# Antimony vacancies in crystals that contain oxygen compared by defect formation energy, maximum shift of a host atom, maximum atomic spin moment and outward shift of the neighbours

For 6 antimony vacancies in crystals that contain oxygen, the defect formation energy, maximum shift of a host atom, maximum atomic spin moment and outward shift of the neighbours given here were calculated with PBEsol, using VASP 6.6.1.

| crystal | crystal structure | defect | defect formation energy (eV) | max. shift of a host atom (Å) | max. spin moment of an atom (μB) | mean outward shift of neighbours (Å) |
|---|---|---|---|---|---|---|
| BSbO4 | I-4 | Sb vacancy, cell of 23 atoms | 10.6 | 0.730 | 0.92 | 0.489 |
| Cd2Sb2O7 | Fd-3m | Sb vacancy, cell of 43 atoms | 12.9 | 0.640 | 0.73 | -0.122 |
| CdSb2O6 | P-31m | Sb vacancy, cell of 26 atoms | 12.8 | 0.313 | 0.59 | -0.054 |
| NaSbO3 | R-3 | Sb vacancy, cell of 39 atoms | 13.4 | 0.398 | 0.58 | 0.273 |
| Na3SbO3 | I-43m | Sb vacancy, cell of 27 atoms | 8.1 | 0.264 | 0.58 | 0.263 |
| BaSb2O6 | P-31m | Sb vacancy, cell of 26 atoms | 13.5 | 0.285 | 0.57 | 0.193 |

Taken as a whole, the data suggest that a larger maximum shift of a host atom is usually accompanied by a larger maximum atomic spin moment. An exception is the Sb vacancy in NaSbO3 compared with the Sb vacancy in CdSb2O6: its maximum shift of a host atom is larger, 0.398 Å against 0.313 Å, yet its maximum atomic spin moment, 0.58 μB, is smaller than the 0.59 μB of the Sb vacancy in CdSb2O6. The maximum atomic spin moment ranges from 0.57 μB for the Sb vacancy in BaSb2O6 to 0.92 μB for the Sb vacancy in BSbO4. These are neutral defects. Their energies are referenced to atoms exchanged with the pure elements.